Each row of the table is one of 7 crystals that contain lutetium, and the columns give the volume per atom and Debye temperature. These numbers were not measured but calculated, with PBEsol in VASP 6.6.1.

\begin{tabular}{lrrr}
\hline
crystal & structure & volume per atom (Å³) & elastic Debye temperature (K) \\
\hline
RbLuTe2 & R-3m & 34.884 & 177.18 \\
LuBSe3 & R-3c & 23.668 & 235.05 \\
Lu2HgS4 & spinel & 23.621 & 215.53 \\
Lu2MgAl & Heusler & 22.436 & 269.61 \\
LuZnAgP2 & P3m1 & 18.103 & 311.46 \\
LuTaO4 & I-4m2 & 13.968 & 324.71 \\
Lu3TiN4 & Pm-3m & 12.075 & 560.45 \\
\hline
\end{tabular}

There is a tendency in the table: where the Debye temperature is higher, the volume per atom is usually smaller. It is a tendency, not a strict law, so some crystals may not follow it. One exception is given by LuBSe3 and Lu2HgS4, with values of Debye temperature of 235.05 K and 215.53 K and values of volume per atom of 23.668 Å³ and 23.621 Å³. Here the crystal with the higher Debye temperature, LuBSe3, has the larger volume per atom. Of all the crystals in the table, RbLuTe2 has the largest volume per atom, at 34.884 Å³, and Lu3TiN4 has the smallest volume per atom, at 12.075 Å³.